## Crystals that contain boron, with calculated effective hole mass and minimum direct gap

The data cover 12 crystals that contain boron. Their effective hole mass and minimum direct gap were computed in GPAW 26.7.0 at the PBE+D3(BJ) level.

```
crystal      structure  hole mass (mₑ)  minimum direct gap (eV)
AlBBiAs            R3m            0.08                      0.3
AlB5P6           P-62m            0.40                      0.5
GaB3P2N2          Pmm2            0.53                      0.6
AlBAsN           P-6m2            0.16                      0.6
AlB2Sb2As         P3m1            0.23                      1.3
Al3B3P2N4         Amm2            0.50                      1.3
CaB2I8           P-3m1            2.35                      1.4
ScB7N8            Amm2            5.12                      1.7
AlBN2            P-3m1            2.50                      2.1
InB5N6           P-62m            0.75                      3.2
NaBH4O4         P2_1/c            6.35                      5.2
BN         zinc blende            0.52                      8.9
```

Among these crystals, the effective hole mass is largest for NaBH4O4 (6.35 mₑ). It is smallest for AlBBiAs (0.08 mₑ). Crystals with a larger effective hole mass mostly have a larger minimum direct gap as well. This is a tendency, and exceptions occur. ScB7N8 and BN go against this tendency. ScB7N8 has the larger effective hole mass of the two (5.12 mₑ against 0.52 mₑ). Yet its minimum direct gap is smaller (1.7 eV against 8.9 eV). GaB3P2N2 and BN have nearly the same effective hole mass, at 0.53 mₑ and 0.52 mₑ. Their values of the minimum direct gap differ clearly, at 0.6 eV and 8.9 eV. Among the crystals, 6 contain aluminium. Their mean effective hole mass is 0.65 mₑ, against 2.60 mₑ for the rest.